This table holds the mean nearest-neighbour distance and density of 8 crystals of space group P-3m1, calculated with r2SCAN in the unnamed code. I did not calculate the mean atomic mass. It is fixed by the formula of each crystal.

```
crystal    mean atomic mass (u)  mean nearest-neighbour distance (Å)  density (g/cm³)
K3NaS2O8                   23.7                               1.8039             2.73
K3NaSe2O8                  30.4                               1.9142             3.20
CuAu2Sn3                  135.6                               2.7185            10.49
BaMg2As2                   67.2                               2.8313             4.13
Nb2N3                      45.6                               1.8559             7.24
SrZn2P2                    56.1                               2.5723             4.55
K3NaTe2O8                  37.4                               2.0337             3.58
BaSrO2                     64.2                               2.6456             5.70
```

Of all entries, BaMg2As2 comes out with the largest mean nearest-neighbour distance (2.8313 Å). The smallest mean nearest-neighbour distance is that of K3NaS2O8, at 1.8039 Å. On the whole, the mean nearest-neighbour distance is larger where the mean atomic mass is higher. One pair that does not fit is CuAu2Sn3 (mean atomic mass 135.6 u, mean nearest-neighbour distance 2.7185 Å) and BaMg2As2 (mean atomic mass 67.2 u, mean nearest-neighbour distance 2.8313 Å). The mean atomic mass of CuAu2Sn3 is higher, and still its mean nearest-neighbour distance is smaller.